Young's modulus, density and bulk modulus across crystals of space group Amm2 that contain silver

Here we give the Young's modulus, density and bulk modulus for 9 crystals of space group Amm2 that contain silver. These are calculated values, obtained with EAM in LAMMPS 22 Jul 2025.

```
crystal,Young's modulus (GPa),density (g/cm³),bulk modulus (GPa)
CuAg6Pt7,132,15.98,150.1
AgAu2PdPt2,115,17.44,182.0
AgAu2Pt3,124,18.97,206.8
Al5Ag3,79,5.71,102.3
Ti3Ag5,89,8.08,113.9
AgAu2Pd2Pt,113,15.92,170.7
Co9Ag,151,8.98,174.6
AgAu2Pd3,108,14.35,166.7
Cu3AgPt2,126,14.35,157.9
```

The density ranges from 5.71 g/cm³ for Al5Ag3 to 18.97 g/cm³ for AgAu2Pt3. On the whole, the higher the density, the higher the bulk modulus. Compare CuAg6Pt7 and Co9Ag. The density of CuAg6Pt7 (15.98 g/cm³) is higher than that of Co9Ag (8.98 g/cm³), but the bulk modulus of CuAg6Pt7 (150.1 GPa) is lower than that of Co9Ag (174.6 GPa). If we split the table into crystals that contain platinum and those that do not, the 5 in the first group have a mean density of 16.53 g/cm³ and the rest a mean of 9.28 g/cm³.